Computed electron affinity, minimum direct gap and ionisation energy of films with (010) faces

We calculated the electron affinity, minimum direct gap and ionisation energy of 6 films with (010) faces with RPBE, using Quantum ESPRESSO, and collected the results in the table below. Prior to these calculations, the structures were relaxed with PBE.

| crystal | crystal structure | film | electron affinity (eV) | minimum direct gap (eV) | ionisation energy (eV) |
|---|---|---|---|---|---|
| LiBC5(010) | Amm2 | 11.5 Å | 4.841 | 1.14 | 5.163 |
| TaNbSe3(010) | P2_1/m | 5.2 Å | 4.160 | 0.41 | 4.573 |
| Cs3RbAg2Au6Se6(010) | – | 11 Å, Ag at the surface | 3.362 | 1.11 | 4.456 |
| Lu2YSc3In3N9(010) | – | 7 Å, Lu at the surface | 2.639 | 1.43 | 3.888 |
| YScInN3(010) | – | 7 Å, Y at the surface | 2.473 | 1.44 | 3.733 |
| CsRbAu2Se2(010) | – | 11 Å, Rb at the surface | 2.300 | 1.61 | 3.911 |

The extremes of the ionisation energy were 5.163 eV for LiBC5(010) and 3.733 eV for YScInN3(010). The ionisation energy tended to rise with the electron affinity. Against this tendency, the electron affinity of Lu2YSc3In3N9(010) (2.639 eV) exceeded that of CsRbAu2Se2(010) (2.300 eV), while the ionisation energy of Lu2YSc3In3N9(010), at 3.888 eV, was lower than that of CsRbAu2Se2(010), at 3.911 eV.